# Work function and density of states near the Fermi level across a set of films that contain tantalum

Below are work function and density of states near the Fermi level for 13 films that contain tantalum. Every value is a calculated result. The calculations used r2SCAN+SOC and were run in the unnamed code. Structure relaxation was done in a separate step with PBEsol.

\begin{tabular}{lrrrr}
\hline
crystal & crystal structure & film & work function (eV) & DOS within 0.2 eV of the Fermi level (states/eV per atom) \\
\hline
Ta2AsP(11-20) & P-6m2 & 5.0 Å & 4.49 & 0.49 \\
Ta2CN(100) & Imm2 & 7.4 Å & 4.48 & 0.51 \\
ScTaC2(11-20) & R-3m & 4.8 Å & 3.88 & 0.43 \\
TaMo2(100) & Fmmm & 6.3 Å & 3.86 & 1.18 \\
Ta7Ge2C5(11-20) & – & 11 Å, Ge at the surface & 4.89 & 0.67 \\
Ta2Mo2AsP3(010) & Cm & 8.3 Å & 4.73 & 0.55 \\
TaNbN2(11-20) & P-6m2 & 5.9 Å & 3.91 & 0.52 \\
Ta2RuW(110) & P4/mmm & 9.0 Å & 4.74 & 0.80 \\
Ta7P2C5(11-20) & – & 11 Å, P at the surface & 4.39 & 0.66 \\
TaC(11-20) & – & 11 Å, C at the surface & 4.13 & 0.52 \\
TaWMo2(110) & Heusler & 4.5 Å & 4.49 & 0.83 \\
TiTaSi4(010) & Amm2 & 7.1 Å & 4.72 & 0.39 \\
TaWSi4(010) & Cmmm & 15.9 Å & 4.29 & 0.30 \\
\hline
\end{tabular}

The density of states near the Fermi level ranges from 0.30 states/eV per atom for TaWSi4(010) to 1.18 states/eV per atom for TaMo2(100). Knowing the work function of a crystal in this table says little about its density of states near the Fermi level.

Averaged over the 3 crystals that contain molybdenum, the density of states near the Fermi level is 0.85 states/eV per atom. Averaged over the others, it is 0.53 states/eV per atom. For Ta2RuW(110) the work function is 4.74 eV, and for TiTaSi4(010) it is 4.72 eV. These are close. The density of states near the Fermi level is 0.80 states/eV per atom and 0.39 states/eV per atom, which is a clear difference.